The table lists the lattice parameter c and density of 11 crystals of the NiAs type, as calculated at the HSE06 level with VASP 6.6.1.

```
crystal  c (Å)  density (g/cm³)
AlAs      5.93             4.71
BaO       6.59             6.24
PdTe      5.69             9.12
PbTe      7.91             7.91
ZrS       7.04             5.90
HgTe      7.30             9.54
AlSb      6.28             5.33
MgS       6.13             2.67
AuSn      5.58            11.38
BeTe      5.98             5.97
BeSe      5.51             5.02
```

Among the crystals listed, the lattice parameter c is largest for PbTe, at 7.91 Å, and smallest for BeSe, at 5.51 Å. For the crystals listed, the lattice parameter c does not follow the density in any evident way.